# Sheets that contain selenium compared by ionisation energy, minimum direct gap and electron affinity

The table below lists the ionisation energy, minimum direct gap and electron affinity of 9 sheets that contain selenium, all calculated with MS2 in GPAW 26.7.0. The crystal structures had been relaxed beforehand with PBE.

```
crystal	ionisation energy (eV)	minimum direct gap (eV)	electron affinity (eV)
SnSe	4.774	1.3	3.6
As2Se3	5.549	1.3	4.7
Sb2Se3	5.607	0.9	4.9
WMoSe2S2	5.630	1.6	4.0
GeBiSbSe4	5.667	1.1	4.8
PtSe2	5.895	1.7	4.4
GeSnSe2S2	6.104	0.7	5.6
Bi2Se3	6.138	1.4	5.1
In2Se3	6.439	0.9	5.7
```

The minimum direct gap and the electron affinity mostly pull in opposite directions here: a larger minimum direct gap usually comes with a smaller electron affinity. Not every crystal fits, though. PtSe2 has a larger minimum direct gap than SnSe (1.7 eV against 1.3 eV), yet a larger electron affinity (4.4 eV against 3.6 eV). No crystal here goes above the minimum direct gap of PtSe2, which is 1.7 eV, or below that of GeSnSe2S2, which is 0.7 eV.